# Calculated defect formation energy and maximum gap near the Fermi level of point defects in crystals that contain sulfur

For 9 point defects in crystals that contain sulfur, the table reports the defect formation energy and maximum gap near the Fermi level. All entries come from PBE+D3(BJ) calculations that we run in VASP.

```
crystal     crystal structure                                                                               defect  defect formation energy (eV)  max. gap near the Fermi level (eV)
ZrSn3Se5S3                 Pm                                  S vacancy (next to 1 Sn and 2 Zr), cell of 23 atoms                           2.1                               0.237
W2SeS3                   P3m1                                     Se-on-W antisite (next to 6 S), cell of 24 atoms                           5.9                               0.427
MoS2                      R3m  S vacancy (site 1 of 2), +1.5% biaxial strain in the (0001) plane, cell of 35 atoms                           1.8                               0.266
ZrHfS4                   P2/m                                                         Zr vacancy, cell of 23 atoms                           7.3                               1.000
ZrS2                CdI2 type         S-on-Zr antisite, −4.5% biaxial strain in the (0001) plane, cell of 27 atoms                           1.1                               0.487
In4Se3S                  P3m1                                     S-on-Se antisite (site 3 of 3), cell of 32 atoms                          -0.2                               0.454
Sn3SeS5                  P3m1                                            S vacancy (site 2 of 5), cell of 35 atoms                           1.8                               0.635
GaInS2                  P-6m2                                                         In vacancy, cell of 31 atoms                           2.7                               0.653
Mo4TeSe4S3                 Cm                                     Se-on-S antisite (site 3 of 3), cell of 24 atoms                           0.5                               0.580
```

Across the table, the defect formation energy gives no clear indication of the maximum gap near the Fermi level. All defects are neutral, and their energies refer to atoms exchanged with the pure elements.